We calculated the heat capacity at 300 K, Poisson's ratio, mean nearest-neighbour distance and Grüneisen parameter of 7 crystals of space group I4/mmm that contain nitrogen with PBEsol, using VASP. The results are collected in the table.

\begin{tabular}{lrrrr}
\hline
crystal & isobaric heat capacity at 300 K (J/(K·mol of atoms)) & Poisson's ratio & mean nearest-neighbour distance (Å) & Grüneisen parameter at 300 K \\
\hline
Sc3AlN4 & 19.21 & 0.1986 & 2.147 & 2.539 \\
Sc3GaN4 & 19.90 & 0.2193 & 2.197 & 2.488 \\
Sc2AlN3 & 18.99 & 0.1952 & 2.092 & 2.310 \\
YSc2N3 & 20.26 & 0.1959 & 2.215 & 2.038 \\
Ti2VCN2 & 18.34 & 0.2257 & 2.070 & 1.887 \\
Sr5CaBi2N2 & 23.93 & 0.1744 & 2.747 & 1.382 \\
Sr2ZnN2 & 21.89 & 0.2791 & 2.101 & 1.242 \\
\hline
\end{tabular}

The largest mean nearest-neighbour distance in the table belongs to Sr5CaBi2N2, at 2.747 Å. The smallest belongs to Ti2VCN2, at 2.070 Å. If one sorts the crystals by heat capacity at 300 K, the mean nearest-neighbour distance mostly increases along with it: a higher heat capacity at 300 K tends to come with a larger mean nearest-neighbour distance. One exception is Sr2ZnN2. Its heat capacity at 300 K is higher than that of Sc3GaN4 (21.89 J/(K·mol of atoms) against 19.90 J/(K·mol of atoms)), and still its mean nearest-neighbour distance, at 2.101 Å, is smaller than that of Sc3GaN4, at 2.197 Å.